Calculations with MACE-MPA-0 in MACE 0.3.16 gave the volume per atom and bulk modulus of the 6 crystals that contain tellurium shown below.

```
crystal          structure  volume per atom (Å³)  bulk modulus (GPa)
TiOsTe        half-Heusler                19.347                 187
Mg5HgTe2Se3S            Cm                29.379                  41
Mg2ZnHgTe2S2          Fmm2                28.632                  40
GaIn2Te3              Immm                29.311                  40
Cd4HgTe3S2              Cm                32.279                  38
Bi2SbAs5Te6             Pm                29.981                  30
```

Crystals with a higher bulk modulus tend to have a smaller volume per atom. Compare Mg5HgTe2Se3S and Mg2ZnHgTe2S2. The bulk modulus is higher for Mg5HgTe2Se3S (41 GPa) than for Mg2ZnHgTe2S2 (40 GPa), while the volume per atom is larger for Mg5HgTe2Se3S (29.379 Å³) than for Mg2ZnHgTe2S2 (28.632 Å³). The bulk modulus ranges from 30 GPa for Bi2SbAs5Te6 to 187 GPa for TiOsTe.